### Films that contain antimony: electron affinity, surface energy and band gap

The electron affinity, surface energy and band gap of 9 films that contain antimony were calculated with PBEsol. The program was the unnamed code. The results are in the table.

<table>
<tr><th>crystal</th><th>crystal structure</th><th>film</th><th>electron affinity (eV)</th><th>surface energy (J/m²)</th><th>band gap (eV)</th></tr>
<tr><td>Al4SbP3(11-20)</td><td>R3m</td><td>9.9 Å</td><td>4.7</td><td>0.8</td><td>0.3</td></tr>
<tr><td>AlInSbAs(11-20)</td><td>P3m1</td><td>13.0 Å</td><td>4.1</td><td>0.5</td><td>0.8</td></tr>
<tr><td>Al3In2Sb5(11-20)</td><td>R3m</td><td>8.9 Å</td><td>4.1</td><td>0.5</td><td>0.7</td></tr>
<tr><td>GaInSb2(11-20)</td><td>R3m</td><td>6.7 Å</td><td>4.6</td><td>0.5</td><td>0.0</td></tr>
<tr><td>In3SbAsP(100)</td><td>Imm2</td><td>4.4 Å</td><td>3.8</td><td>0.4</td><td>1.0</td></tr>
<tr><td>AlIn4Sb5(010)</td><td>Cm</td><td>4.6 Å</td><td>3.8</td><td>0.4</td><td>1.1</td></tr>
<tr><td>K2BiSbTe4(010)</td><td>C2/m</td><td>8.9 Å</td><td>3.2</td><td>0.3</td><td>1.2</td></tr>
<tr><td>AgSbS(100)</td><td>Pnma</td><td>6.2 Å</td><td>4.4</td><td>0.3</td><td>0.4</td></tr>
<tr><td>KAgSb2S4(100)</td><td>C2</td><td>6.8 Å</td><td>3.3</td><td>0.1</td><td>1.5</td></tr>
</table>

The electron affinity ranges from 3.2 eV for K2BiSbTe4(010) to 4.7 eV for Al4SbP3(11-20). Sort the crystals by electron affinity. The band gap then mostly falls. So a larger electron affinity tends to mean a smaller band gap. The trend has exceptions. One is Al4SbP3(11-20). Its electron affinity is 4.7 eV, above the 4.6 eV of GaInSb2(11-20). But its band gap, 0.3 eV, is larger than the 0.0 eV of GaInSb2(11-20).